### Density, volume per atom and formation energy for crystals that contain arsenic

Calculations with PBEsol in GPAW 26.7.0 gave the density, volume per atom and formation energy shown here. The table contains 18 crystals that contain arsenic. The mean atomic mass is not a result of the calculations. It follows from the formula.

```
crystal              density (g/cm³)  volume per atom (Å³)  mean atomic mass (u)  formation energy (eV/atom)
K4AgAuSbAs (Cm)                 4.44                 30.77                    82                       -0.43
GaIn2SbAs2 (I-4m2)              5.60                 28.23                    95                       -0.15
GaInAs2 (Cm)                    5.45                 25.45                    84                       -0.24
PdPtAs4 (P2_1/c)                9.30                 17.89                   100                       -0.44
AlGaInSbAs2 (C2)                5.05                 26.45                    81                       -0.23
Al4Sb3As (Cm)                   4.14                 27.47                    69                       -0.18
ZnNiAs2Te2 (Pmn2_1)             6.02                 24.34                    88                       -0.05
Au5As (R32)                    16.77                 17.49                   177                        0.09
Al2GaSb2As (P3m1)               4.52                 27.05                    74                       -0.17
SrPd2As2 (I4/mmm)               7.67                 19.51                    90                       -0.78
PbAs2O6 (P-31m)                 6.53                 12.80                    50                       -1.32
Al5Sb3AsP (Cm)                  3.89                 25.88                    61                       -0.25
CsSn2AsBr2 (P-6m2)              5.19                 32.29                   101                       -0.77
Ce2GaSb4As (Cmmm)               8.03                 23.57                   114                       -0.60
Al2Ga2Bi3As (Fmm2)              6.33                 29.34                   112                       -0.02
Ag3AsO3 (R3c)                   7.68                 13.80                    64                       -0.52
Nb2AsP (Imm2)                   7.42                 16.33                    73                       -0.93
Ta3Nb3As4C2 (P-3m1)            10.50                 15.09                    95                       -0.33
```

The density and the volume per atom tend to move in opposite directions. Where the density is higher, the volume per atom is mostly smaller. PdPtAs4 and PbAs2O6 go against this tendency. PdPtAs4 has the higher density of the two (9.30 g/cm³ against 6.53 g/cm³). Yet its volume per atom is larger (17.89 Å³ against 12.80 Å³). Density is mean atomic mass over volume per atom. PdPtAs4 has more volume per atom than PbAs2O6. Its mean atomic mass is higher, at 100 u against 50 u. This outweighs the volume, so PdPtAs4 is denser.